The table below lists the net spin moments per atom of 10 crystals that contain aluminium, as calculated with SCAN in VASP 6.6.1. Prior to these calculations, each crystal structure was relaxed with PBE. No calculation is needed for the mean atomic mass, which is determined by the formula of each crystal.

| crystal | mean atomic mass (u) | net moment per atom (μB) |
|---|---|---|
| Al2CoPt (P4/mmm) | 77.0 | 0.234 |
| AlFe2BiO6 (R3) | 44.4 | 0.000 |
| CrAl3O6 (R3) | 22.9 | 0.300 |
| MnAl2W (P4/mmm) | 73.2 | 0.755 |
| MnAl2Fe (P4/mmm) | 41.2 | 1.177 |
| AlCo2Ag (P-6m2) | 63.2 | 0.755 |
| AlMo4Se8 (R3m) | 80.2 | 0.077 |
| AlMo4Se8 (F-43m) | 80.2 | 0.077 |
| AlInCo4Ru2 (R-3m) | 72.5 | 1.211 |
| Mn2AlO4 (I4_1/amd) | 28.7 | 0.001 |

If the crystals are sorted by net spin moment per atom, the values of mean atomic mass show no recognisable trend.